# Sheets that contain molybdenum compared by energy above the bulk and mean nearest-neighbour distance

For 11 sheets that contain molybdenum, the energy above the bulk and mean nearest-neighbour distance below were computed with SevenNet-l3i5+D3(BJ) using SevenNet.

| crystal | form | energy above the bulk (J/m²) | mean nearest-neighbour distance (Å) |
|---|---|---|---|
| WMoSe4 | single layer | 0.6 | 2.54 |
| MoSe2 | single layer | 0.5 | 2.53 |
| MoTeS | 4 layers | 0.6 | 2.52 |
| Mo3Se2S4 | single layer | 0.5 | 2.44 |
| WMo2Se2S4 | 2 layers | 0.6 | 2.43 |
| W3MoSe2S6 | 2 layers | 0.6 | 2.43 |
| Mo2SeS3 | single layer | 0.5 | 2.42 |
| MoS2 | 3 layers | 0.6 | 2.40 |
| WMo3S8 | single layer | 0.5 | 2.40 |
| W2MoS6 | 2 layers | 0.6 | 2.40 |
| WMo2S6 | 2 layers | 0.6 | 2.40 |

No clear link between mean nearest-neighbour distance and energy above the bulk appears in these values.